For 6 crystals of space group P4/nmm that contain tellurium, the mean nearest-neighbour distance, density and bulk modulus were calculated in the unnamed plane-wave code with PBEsol, and the table collects the results.

\begin{tabular}{lrrr}
\hline
crystal & mean nearest-neighbour distance (Å) & density (g/cm³) & bulk modulus (GPa) \\
\hline
ThSbTe & 3.182 & 9.2 & 78.3 \\
ThBiTe & 3.212 & 10.4 & 74.2 \\
ThAsTe & 3.078 & 9.1 & 84.8 \\
La2SbTe3 & 3.204 & 7.1 & 60.7 \\
NaAgTe & 2.978 & 5.8 & 32.9 \\
ThPTe & 3.006 & 8.5 & 85.7 \\
\hline
\end{tabular}

Crystals with a larger mean nearest-neighbour distance mostly had a higher density as well. A counterexample was La2SbTe3 compared with ThAsTe. Its mean nearest-neighbour distance of 3.204 Å exceeded the 3.078 Å of ThAsTe, but its density of 7.1 g/cm³ was lower than the 9.1 g/cm³ of ThAsTe. Of all entries, the mean nearest-neighbour distance was largest for ThBiTe (3.212 Å) and smallest for NaAgTe (2.978 Å).